# Density of states near the Fermi level and Fermi velocity of crystals that contain silver

The following table gives calculated density of states near the Fermi level and Fermi velocity for 11 crystals that contain silver. The calculations used PBEsol and were carried out with Quantum ESPRESSO.

| crystal | structure | DOS within 0.2 eV of the Fermi level (states/eV per atom) | mean Fermi velocity (×10⁵ m/s) |
|---|---|---|---|
| InCuAg | I4mm | 0.25 | 11.84 |
| Al3Ag | R-3m | 0.35 | 11.02 |
| Ag2AuSn | F-43m | 0.24 | 10.18 |
| Ag3Pd | P-6m2 | 0.36 | 8.64 |
| BaAg2Pb | R-3m | 0.31 | 6.74 |
| AgIr | Cmmm | 1.04 | 3.88 |
| CoAg2 | CdI2 type | 0.93 | 3.66 |
| CoAg2 | I4/mmm | 1.05 | 2.99 |
| InAgSO | P3m1 | 0.39 | 2.93 |
| ZrAg2 | I4/mmm | 0.53 | 2.53 |
| V3Ag | Cu3Au type | 1.64 | 2.42 |

As a tendency, the density of states near the Fermi level is lower for crystals whose Fermi velocity is higher. The tendency does not hold for AgIr and InAgSO. Although the Fermi velocity of AgIr is higher (3.88 ×10⁵ m/s compared with 2.93 ×10⁵ m/s), its density of states near the Fermi level, 1.04 states/eV per atom, is higher than that of InAgSO, 0.39 states/eV per atom.